### Worked example: surface energy and mean nearest-neighbour distance of films with (110) faces

For 11 films with (110) faces, the surface energy and mean nearest-neighbour distance are given in the following table. The values were obtained from calculations with CHGNet 0.3.0 in the chgnet package.

```
crystal,crystal structure,film,surface energy (J/m²),mean nearest-neighbour distance (Å)
Hf(110),fcc,4.7 Å,1.6,2.9613
FeNiB2(110),Amm2,4.1 Å,1.1,1.9012
Cu(110),fcc,7.6 Å,1.1,2.4870
ZrNiSn(110),half-Heusler,6.4 Å,1.1,2.6168
Ti(110),fcc,5.7 Å,1.0,2.6756
ErAs(110),rock salt,4.0 Å,0.8,2.7437
FeSbO4(110),I4_1md,4.7 Å,0.8,1.9500
Mg3ZnO4(110),P4/mmm,6.3 Å,0.7,2.1118
MgV2O6(110),C2/m,13.0 Å,0.4,1.7567
GaCuSe2(110),I-42d,6.0 Å,0.2,2.3857
TaTe4(110),P4/mcc,18.4 Å,0.0,2.8456
```

No clear relation between surface energy and mean nearest-neighbour distance can be seen in this table. For Hf(110), the surface energy is highest in the table, at 1.6 J/m². For TaTe4(110), it is lowest, at 0.0 J/m².